**Crystals that contain germanium: band gaps**

Calculations with DD-RSH-CAM in VASP gave the band gaps of 6 crystals that contain germanium, which are collected in this table. The crystal structures had been relaxed with HSE06 before these calculations. The column of mean atomic mass was derived from the formulas alone.

| crystal | mean atomic mass (u) | band gap (eV) |
|---|---|---|
| GePb3O4 (I4mm) | 94.78 | 2.416 |
| Cd2SiGeP4 (I-4) | 56.18 | 2.001 |
| Cd4SiGeO8 (P2/m) | 48.45 | 3.251 |
| ZnGeO3 (R-3) | 37.20 | 5.827 |
| GeO2 (P4_12_12) | 34.88 | 8.272 |
| Mg2GeSnO6 (C2/m) | 33.59 | 5.697 |

No crystal in the table had a band gap above that of GeO2, which was 8.272 eV, or below that of Cd2SiGeP4, which was 2.001 eV. In most cases, a higher mean atomic mass went with a smaller band gap. The tendency did not hold for GePb3O4 and Cd2SiGeP4. GePb3O4 had a mean atomic mass of 94.78 u and a band gap of 2.416 eV, while Cd2SiGeP4 had 56.18 u and 2.001 eV, so the higher mean atomic mass came with the larger band gap.